### Calculated density and mean nearest-neighbour distance for crystals of space group I-4m2

Here we collect 8 crystals of space group I-4m2. For each, the density and mean nearest-neighbour distance were calculated with PET-OMat-S, using UPET.

| crystal | density (g/cm³) | mean nearest-neighbour distance (Å) |
|---|---|---|
| Al2Ga3Sb2As3 | 4.6 | 2.55 |
| ZrGeO4 | 4.9 | 1.95 |
| CsFeNiAs2 | 5.9 | 2.60 |
| Hg3Pb2S5 | 6.4 | 2.68 |
| GaIn2N3 | 6.5 | 2.09 |
| KMnIrAs2 | 6.7 | 2.65 |
| MgHg4Se5 | 6.8 | 2.68 |
| SnPb | 8.8 | 3.18 |

For the density, the two extremes are SnPb, at 8.8 g/cm³, and Al2Ga3Sb2As3, at 4.6 g/cm³. Crystals with a higher density mostly have a larger mean nearest-neighbour distance as well, although this is a tendency rather than a strict rule. Compare GaIn2N3 with CsFeNiAs2. Although the density of GaIn2N3 (6.5 g/cm³) is higher than that of CsFeNiAs2 (5.9 g/cm³), the mean nearest-neighbour distance of GaIn2N3 (2.09 Å) is smaller than that of CsFeNiAs2 (2.60 Å).